## Results for crystals that contain germanium: density and volume per atom

This table gives calculated values, not measured ones: the density and volume per atom of 16 crystals that contain germanium, obtained with MACE-MPA-0 in MACE. The mean atomic mass in the table follows from the formula and is not a calculated result.

| crystal | mean atomic mass (u) | density (g/cm³) | volume per atom (Å³) |
|---|---|---|---|
| BeGeP2 (I-42d) | 36 | 3.37 | 17.7 |
| CoNiGeS4 (Cm) | 45 | 4.37 | 17.3 |
| Si3GeO8 (Pmm2) | 24 | 4.64 | 8.5 |
| Ge2TeS3 (Ima2) | 62 | 4.66 | 21.9 |
| Ba3GeO5 (I4/mcm) | 63 | 5.71 | 18.2 |
| Ge3SnO4 (Cmmm) | 50 | 5.72 | 14.5 |
| GeSnSb2Te5 (Cm) | 119 | 5.87 | 33.7 |
| LiAgGe (P6_3/mmc) | 62 | 6.04 | 17.2 |
| MgGe2PbN4 (Cm) | 54 | 6.31 | 14.2 |
| Ti2Ge2TeO (P4mm) | 64 | 6.42 | 16.6 |
| LaMn2Ge2 (I4/mmm) | 79 | 7.01 | 18.7 |
| Si3GePb2 (F222) | 95 | 7.07 | 22.4 |
| HfGeO3 (cubic perovskite) | 60 | 7.19 | 13.8 |
| EuPtGe3 (I4mm) | 113 | 9.06 | 20.7 |
| Pt3Ge3BC (Amm2) | 103 | 9.64 | 17.8 |
| TaSiGe (Cm) | 94 | 10.01 | 15.6 |

In general, the volume per atom rises with the mean atomic mass, although not in every case. TaSiGe departs from this tendency: its mean atomic mass is higher than that of Ge2TeS3 (94 u against 62 u), yet its volume per atom is smaller (15.6 Å³ against 21.9 Å³). HfGeO3 and BeGeP2 also depart from the tendency: HfGeO3 has the higher mean atomic mass (60 u against 36 u), yet its volume per atom is smaller (13.8 Å³ against 17.7 Å³).